Computed elastic constant C13 and longitudinal speed of sound for elemental crystals

Each of the 11 elemental crystals below is given with its elastic constant C13 and longitudinal speed of sound. These were calculated with PET-OMat-S in UPET 0.3.1.

| crystal | C13 (GPa) | longitudinal speed of sound (km/s) |
|---|---|---|
| Ir (hcp) | 218.69 | 4.765 |
| Pt (hcp) | 212.80 | 3.727 |
| Ru (hcp) | 157.88 | 6.598 |
| Au (P6_3/mmc) | 120.75 | 2.825 |
| Au (hcp) | 115.38 | 2.862 |
| Fe (hcp) | 102.03 | 6.461 |
| Zr (P6/mmm) | 43.67 | 4.838 |
| Si (P6_3/mmc) | 36.90 | 8.788 |
| Sc (hcp) | 33.09 | 5.237 |
| Ti (P6/mmm) | 29.14 | 6.400 |
| Te (P3_221) | 20.50 | 2.567 |

The longitudinal speed of sound ranges from 2.567 km/s for Te to 8.788 km/s for Si. The elastic constant C13 and the longitudinal speed of sound show no clear relation here.